The following table gives ionisation energy and band gap for each of 6 films that contain sulfur, as calculated at the LDA level in GPAW with local orbitals. Before these calculations, all structures were relaxed with PBE.

| crystal | crystal structure | film | ionisation energy (eV) | band gap (eV) |
|---|---|---|---|---|
| Zn3SeS2(10-10) | – | 10 Å, Se at the surface | 5.80 | 1.639 |
| PbSnS2(11-20) | R-3m | 4.2 Å | 4.84 | 1.385 |
| Zn3S2O(10-10) | – | 10 Å, O at the surface | 6.03 | 1.454 |
| Zn3TeS2(10-10) | – | 10 Å, Te at the surface | 4.66 | 0.739 |
| ZnS(10-10) | – | 10 Å, S at the surface | 6.29 | 2.073 |
| CdHgSeS(11-20) | R3m | 4.3 Å | 5.88 | 1.580 |

The band gap ranges from 0.739 eV for Zn3TeS2(10-10) to 2.073 eV for ZnS(10-10). When the crystals are compared pairwise, the one with the larger band gap mostly has the higher ionisation energy too. An exception is found in Zn3SeS2(10-10) and Zn3S2O(10-10). The band gap is 1.639 eV for Zn3SeS2(10-10) and 1.454 eV for Zn3S2O(10-10), so Zn3SeS2(10-10) has the larger band gap, while its ionisation energy, 5.80 eV, is lower than that of Zn3S2O(10-10), 6.03 eV.